Change in volume per atom, distance to the site's neighbours and substitution energy for point defects in crystals that contain nitrogen

This table holds calculated change in volume per atom, distance to the site's neighbours and substitution energy for 9 point defects in crystals that contain nitrogen. The method was PET-OMAD-S+D3(BJ), and the program was UPET.

| crystal | crystal structure | defect | change in volume (%) | mean distance to neighbours (Å) | substitution energy (eV) |
|---|---|---|---|---|---|
| Y2AlGaN4 | P2/m | Pb-doped, cell of 32 atoms | 2.9 | 2.2892 | 2.97 |
| Ga4AsN3 | P-43m | Pb-doped, cell of 32 atoms | 2.8 | 2.4016 | 2.43 |
| Y3Sc2InN6 | P3m1 | Sr-doped, cell of 36 atoms | 1.2 | 2.4820 | 3.00 |
| ZnGaNO | Pca2_1 | Ge-doped, cell of 32 atoms | 0.2 | 1.8543 | 0.85 |
| Sc4In3N7 | C2/m | Sn-doped, cell of 28 atoms | -0.2 | 2.2188 | -0.06 |
| InAlN2 | P3m1 | Sc-doped, cell of 36 atoms | -0.6 | 2.0448 | -3.60 |
| GaAgBrN | R3m | Si-doped, cell of 28 atoms | -1.5 | 1.7695 | -0.79 |
| YN | rock salt | Hf-doped, cell of 32 atoms | -1.8 | 2.2840 | -0.66 |
| Al2GaN3 | P3m1 | B-doped, cell of 48 atoms | -2.4 | 1.6567 | 0.23 |

A larger distance to the site's neighbours usually goes with a larger change in volume per atom in this table. Hf-doped YN goes against this. Its distance to the site's neighbours is larger than that of Ge-doped ZnGaNO (2.2840 Å against 1.8543 Å). Yet its change in volume per atom is smaller (-1.8 % against 0.2 %). Likewise, Sr-doped Y3Sc2InN6 does not follow the tendency when set against Pb-doped Y2AlGaN4. Its distance to the site's neighbours is 2.4820 Å, while Pb-doped Y2AlGaN4 has 2.2892 Å. So Sr-doped Y3Sc2InN6 has the larger distance to the site's neighbours. Its change in volume per atom of 1.2 % is still smaller than the 2.9 % of Pb-doped Y2AlGaN4. Each defect is neutral. Its energy counts atoms as exchanged with the pure elements.